Using VASP 6.6.1 with PBE, the density of states at the Fermi level and formation energy were calculated for 8 crystals of space group Ama2 that contain tin. The table shows the results. The mean atomic mass follows from the chemical formula alone and did not need any calculation.

| crystal | DOS at the Fermi level (states/eV per atom) | formation energy (eV/atom) | mean atomic mass (u) |
|---|---|---|---|
| NiRe2Sn | 0.71 | 0.28 | 137.5 |
| VCu2Sn | 0.54 | 0.08 | 74.2 |
| VCr2Sn | 0.43 | 0.13 | 68.4 |
| Mn2NiSn | 0.80 | 0.02 | 71.8 |
| Ti2NiSn | 0.91 | −0.27 | 68.3 |
| VFe2Sn | 0.79 | 0.03 | 70.3 |
| Fe2NiSn | 0.76 | −0.01 | 72.3 |
| VRe2Sn | 0.85 | 0.25 | 135.5 |

A higher formation energy mostly goes with a higher mean atomic mass in this table. Compare VCr2Sn with Fe2NiSn. The formation energy of VCr2Sn is higher (0.13 eV/atom against −0.01 eV/atom), while its mean atomic mass is lower (68.4 u against 72.3 u).